The table lists the mean nearest-neighbour distance and minimum direct gap of 11 films with (010) faces, calculated with PBEsol in VASP 6.6.1.

| crystal | crystal structure | film | mean nearest-neighbour distance (Å) | minimum direct gap (eV) |
|---|---|---|---|---|
| AlIn5As6(010) | Cm | 6.4 Å | 2.57 | 0.73 |
| In3As2P(010) | Imm2 | 6.4 Å | 2.59 | 1.02 |
| Ag4TeSe(010) | Pc | 4.3 Å | 2.53 | 1.45 |
| ZrO2(010) | Pnma | 5.1 Å | 2.00 | 3.60 |
| Li2ScBiS4(010) | C2/m | 7.6 Å | 2.43 | 2.34 |
| ZnSb(010) | Pbca | 11.5 Å | 2.60 | 0.67 |
| AlInB2Sb4(010) | Cm | 8.1 Å | 2.38 | 0.40 |
| AlIn2As2P(010) | Imm2 | 18.7 Å | 2.48 | 0.90 |
| ScTaO4(010) | P-1 | 10.2 Å | 1.97 | 2.54 |
| CaC2(010) | C2/c | 4.1 Å | 1.65 | 3.38 |
| Sn2TeS(010) | Cm | 6.4 Å | 2.68 | 0.30 |

As a tendency, the minimum direct gap was smaller for crystals with a larger mean nearest-neighbour distance. In3As2P(010) and AlInB2Sb4(010) did not follow this tendency. In3As2P(010) had the larger mean nearest-neighbour distance of the two (2.59 Å against 2.38 Å), but its minimum direct gap of 1.02 eV was larger than the 0.40 eV of AlInB2Sb4(010). Sn2TeS(010) had the largest mean nearest-neighbour distance in the table (2.68 Å), and CaC2(010) had the smallest mean nearest-neighbour distance (1.65 Å).